### Calculated Young's modulus and density of crystals that contain hafnium

The table below lists the Young's modulus and density of 6 crystals that contain hafnium, calculated with MACE-MPA-0 in MACE.

| crystal | structure | Young's modulus (GPa) | density (g/cm³) |
|---|---|---|---|
| HfTi2CN2 | Immm | 441.81 | 8.30 |
| HfVN2 | P4/mmm | 276.99 | 10.20 |
| Hf3Ta5C5 | Cm | 260.03 | 13.94 |
| Hf2ZnCdO6 | R3 | 97.26 | 8.27 |
| CaLa2HfZn4 | R-3m | 51.61 | 6.64 |
| Ba2HfTe4 | I4/mmm | 45.90 | 5.92 |

The Young's modulus and the density broadly follow each other in this table: where one is higher, the other is mostly higher. An example that does not fit is HfTi2CN2, whose Young's modulus (441.81 GPa) is higher than that of Hf3Ta5C5 (260.03 GPa), although its density (8.30 g/cm³) is lower than that of Hf3Ta5C5 (13.94 g/cm³). At the top of the range in density sits Hf3Ta5C5 with 13.94 g/cm³, and at the bottom Ba2HfTe4 with 5.92 g/cm³.